Calculated surface energy and mean nearest-neighbour distance for films that contain ruthenium

We calculated the surface energy and mean nearest-neighbour distance for 11 films that contain ruthenium, using PET-OMat-S in UPET 0.3.1, and collected the results in the table that follows.

```
crystal         crystal structure    film  surface energy (J/m²)  mean nearest-neighbour distance (Å)
Y3Ru(010)                    Pnma   9.1 Å                  0.763                                 2.81
Rh5Ru(100)                   C2/m  22.7 Å                  2.404                                 2.66
ZrCrRu2(110)               P4/mmm   6.7 Å                  1.828                                 2.57
TiTa2Ru3(101)              P4/mmm   5.8 Å                  2.533                                 2.55
Al3Ru2(001)                I4/mmm  14.4 Å                  1.162                                 2.54
Ru2SiGe(110)               P4/mmm   6.3 Å                  1.364                                 2.51
CoNiRu(010)                  Imm2   8.8 Å                  2.623                                 2.48
RuAs2(010)                   Pnnm  12.3 Å                  1.208                                 2.44
Al4CoRu(11-20)               R-3m   6.1 Å                  1.419                                 2.43
NiRuSi4(100)                 C2/m  12.4 Å                  1.232                                 2.35
TiRuO4(100)                  Cmmm  12.9 Å                  0.889                                 1.92
```

CoNiRu(010) comes out with the highest surface energy in the table, 2.623 J/m², while Y3Ru(010) has the lowest, 0.763 J/m². Knowing the surface energy of a crystal here doesn't tell you much about its mean nearest-neighbour distance, since the two aren't related in any obvious way.